# Results: band gap and net spin moment per atom for films that contain nickel

I used the unnamed code with HSE06 to calculate the band gap and net spin moment per atom of the 7 films that contain nickel in this table. I did not relax the structures with the method used for these numbers. They were relaxed with r2SCAN first.

<table>
<tr><th>crystal</th><th>crystal structure</th><th>film</th><th>band gap (eV)</th><th>net moment per atom (μB)</th></tr>
<tr><td>NbNiO4(001)</td><td>P2/c</td><td>7.5 Å</td><td>1.7</td><td>0.17</td></tr>
<tr><td>Ni2Cu7(10-10)</td><td>P-31m</td><td>3.7 Å</td><td>0.0</td><td>0.22</td></tr>
<tr><td>InNi3(0001)</td><td>P6_3/mmc</td><td>10.4 Å</td><td>0.0</td><td>0.50</td></tr>
<tr><td>FeCo4Ni4(001)</td><td>I4/mmm</td><td>3.5 Å</td><td>0.0</td><td>1.63</td></tr>
<tr><td>FeCo8Ni3(10-10)</td><td>P-31m</td><td>3.7 Å</td><td>0.0</td><td>1.85</td></tr>
<tr><td>Mg4NiO5(100)</td><td>C2/m</td><td>17.1 Å</td><td>0.5</td><td>0.20</td></tr>
<tr><td>MnNiF6(11-20)</td><td>R-3</td><td>12.4 Å</td><td>0.5</td><td>0.62</td></tr>
</table>

On the whole, the net spin moment per atom is smaller where the band gap is larger. I note MnNiF6(11-20) against Ni2Cu7(10-10) as an exception: the band gap is 0.5 eV vs. 0.0 eV, so the band gap of MnNiF6(11-20) is larger, while its net spin moment per atom, 0.62 μB, is larger than the 0.22 μB I get for Ni2Cu7(10-10). FeCo8Ni3(10-10) has the largest net spin moment per atom in the table, 1.85 μB, and NbNiO4(001) has the smallest net spin moment per atom, 0.17 μB.